Calculations with PBEsol in GPAW gave the maximum shift of a host atom, defect formation energy and outward shift of the neighbours of 17 point defects in crystals that contain silicon, which the table reports.

```
crystal    crystal structure                                                defect  max. shift of a host atom (Å)  defect formation energy (eV)  mean outward shift of neighbours (Å)
Si3Ge                   P2/m  Si vacancy (next to 2 Ge and 2 Si), cell of 31 atoms                           0.79                          2.67                                 -0.41
SiPbC2                  P3m1            Si vacancy (site 2 of 3), cell of 35 atoms                           0.64                          6.25                                  0.41
Si7Ge                     Pm            Si vacancy (site 5 of 7), cell of 31 atoms                           0.63                          3.43                                 -0.38
SiGe                    Pmma                          Si vacancy, cell of 31 atoms                           0.35                          3.14                                 -0.25
SiGe2Pb                  R3m                   Pb-on-Si antisite, cell of 28 atoms                           0.26                          0.19                                  0.24
Si2Ge                     Cm            Si vacancy (site 1 of 8), cell of 23 atoms                           0.26                          2.82                                 -0.12
YNbSi4                  Amm2                           Y vacancy, cell of 29 atoms                           0.26                          4.03                                 -0.13
Si4GeC                  Imm2                           C vacancy, cell of 29 atoms                           0.25                          0.81                                 -0.11
Si5Ge5Sn2                 Cm     Si-on-Sn antisite (site 2 of 2), cell of 36 atoms                           0.18                         -0.35                                 -0.17
Ta2NbSi6                C222                          Nb vacancy, cell of 35 atoms                           0.15                          3.93                                 -0.08
SiGeO4                C222_1                   Si-on-Ge antisite, cell of 24 atoms                           0.15                         -3.47                                 -0.13
HfPdSi                  Pnma                          Hf vacancy, cell of 23 atoms                           0.10                          4.13                                 -0.03
Si4GeC3                P-43m                   Ge-on-Si antisite, cell of 32 atoms                           0.08                          0.78                                  0.08
SiC                   P6_3mc             C vacancy (site 1 of 3), cell of 47 atoms                           0.06                          3.42                                  0.03
CrSiTe3                    –            Si-on-Cr antisite, sheet, cell of 30 atoms                           0.05                          0.60                                  0.04
Si5GeN8                   Pm             N vacancy (site 8 of 8), cell of 27 atoms                           0.05                          5.48                                 -0.04
SiGe7                   Amm2                   Ge-on-Si antisite, cell of 32 atoms                           0.04                          0.03                                  0.04
```

The maximum shift of a host atom and the defect formation energy appear unrelated in these data.

Defect energies are given for neutral defects, with atoms exchanged with the pure elements.